This table contains maximum shift of a host atom, defect formation energy and outward shift of the neighbours of 9 point defects in crystals that contain antimony, computed at the PET-OMat-S level with UPET.

\begin{tabular}{lrrrrr}
\hline
crystal & crystal structure & defect & max. shift of a host atom (Å) & defect formation energy (eV) & mean outward shift of neighbours (Å) \\
\hline
In4Sb3As & P-43m & In vacancy, cell of 31 atoms & 0.492 & 2.234 & -0.42 \\
Ga3InSb2As2 & Pmm2 & Ga vacancy (site 1 of 2), cell of 31 atoms & 0.509 & 2.067 & -0.29 \\
AlIn2SbAs2 & P3m1 & Al-on-Sb antisite, cell of 24 atoms & 0.151 & 1.111 & -0.11 \\
In4Sb3P & Pmm2 & Sb vacancy (site 2 of 2), cell of 31 atoms & 0.699 & 1.866 & -0.10 \\
GaIn2Sb2As & Pmn2\_1 & In-on-Ga antisite, cell of 24 atoms & 0.139 & 0.144 & 0.13 \\
InAlSb2 & P-4m2 & In-on-Al antisite, +1\% biaxial strain in the (001) plane, cell of 32 atoms & 0.132 & 0.066 & 0.13 \\
BiSbTe2Se & – & Te vacancy (next to 3 Sb), sheet, cell of 34 atoms & 0.204 & 1.492 & 0.14 \\
AlGaSbP & Pmm2 & Sb-on-Ga antisite, cell of 32 atoms & 0.405 & 1.569 & 0.24 \\
SbAsTe2S & – & Sb vacancy, sheet, cell of 34 atoms & 0.405 & 0.981 & 0.36 \\
\hline
\end{tabular}

The defect formation energy ranges from 0.066 eV for the In-on-Al antisite in InAlSb2 to 2.234 eV for the In vacancy in In4Sb3As. Crystals with a larger maximum shift of a host atom mostly have a higher defect formation energy as well. One exception is given by the Sb vacancy in In4Sb3P and the In vacancy in In4Sb3As, with values of maximum shift of a host atom of 0.699 Å and 0.492 Å and values of defect formation energy of 1.866 eV and 2.234 eV. Here the crystal with the larger maximum shift of a host atom, the Sb vacancy in In4Sb3P, has the lower defect formation energy.